The table lists the minimum direct gap and formation energy of 18 crystals that contain indium. I calculated all values with r2SCAN in GPAW 26.7.0.

\begin{tabular}{lrr}
\hline
crystal & minimum direct gap (eV) & formation energy (eV/atom) \\
\hline
InBP2 (P-4m2) & 0.7 & -0.030 \\
AlIn5Sb6 (Cm) & 0.3 & -0.250 \\
In2AsP (Cm) & 0.5 & -0.387 \\
In7As2P5 (C2) & 0.7 & -0.388 \\
AlGaIn8As10 (Cm) & 0.3 & -0.418 \\
ZnIn2Se4 (Aem2) & 1.4 & -0.749 \\
AlInTl2Se4 (I-42m) & 1.0 & -0.773 \\
AlGaIn2S6 (P1) & 2.0 & -0.893 \\
Y2ScIn3N6 (C2) & 1.8 & -0.959 \\
YScInN3 (I4mm) & 1.1 & -1.308 \\
Y2GaInS6 (P-6m2) & 0.7 & -1.510 \\
Sc3InN4 (I4/mmm) & 1.1 & -1.590 \\
In4SiO8 (C2/m) & 1.9 & -1.876 \\
In2CdF4 (I4/mmm) & 2.9 & -1.970 \\
ScInCd2O5 (P6\_3/mmc) & 1.3 & -2.000 \\
InF3 (Fm-3m) & 2.3 & -2.275 \\
AlInO3 (R-3) & 3.5 & -2.500 \\
ScInO3 (R3c) & 3.5 & -2.811 \\
\hline
\end{tabular}

Crystals with a higher formation energy mostly have a smaller minimum direct gap. Against this trend, ZnIn2Se4 has a minimum direct gap of 1.4 eV, which is larger than the 0.7 eV of Y2GaInS6, although its formation energy of −0.749 eV/atom is higher than the −1.510 eV/atom of Y2GaInS6. The same kind of exception appears when I compare AlGaIn2S6 with Sc3InN4. The formation energy of AlGaIn2S6 is −0.893 eV/atom and that of Sc3InN4 is −1.590 eV/atom, so AlGaIn2S6 has the higher formation energy. Even so, the minimum direct gap of AlGaIn2S6 (2.0 eV) is larger than that of Sc3InN4 (1.1 eV).

Calculations of this kind do not show whether all of these crystals can be made, and some of them exist only on paper.